# Table of mean nearest-neighbour distance and surface energy for films with (0001) faces

The table lists mean nearest-neighbour distance and surface energy for 11 films with (0001) faces, calculated with PBEsol in CP2K.

| crystal | crystal structure | film | mean nearest-neighbour distance (Å) | surface energy (J/m²) |
|---|---|---|---|---|
| GeO2(0001) | P3_221 | 7.6 Å | 1.7726 | 0.869 |
| Ga2O3(0001) | R-3c | 4.5 Å | 1.8399 | 1.210 |
| AlN(0001) | P6_3/mmc | 6.3 Å | 1.9159 | 1.016 |
| Rh2S3(0001) | R-3c | 5.3 Å | 2.2248 | 1.206 |
| Ru(0001) | hcp | 4.3 Å | 2.5140 | 2.942 |
| TaGe2(0001) | P6_222 | 6.7 Å | 2.6609 | 1.976 |
| Ti(0001) | P6/mmm | 13.2 Å | 2.6787 | 2.709 |
| LuAl3(0001) | P6_3/mmc | 6.9 Å | 2.8003 | 1.338 |
| Te(0001) | P3_121 | 8.0 Å | 2.8436 | 0.768 |
| Hf(0001) | hcp | 12.5 Å | 3.0087 | 1.932 |
| In3Cd(0001) | P6_3/mmc | 5.4 Å | 3.2372 | 0.421 |

No clear relation between surface energy and mean nearest-neighbour distance is seen in this table. The largest value of mean nearest-neighbour distance is found for In3Cd(0001), the smallest for GeO2(0001). The two values are 3.2372 Å and 1.7726 Å.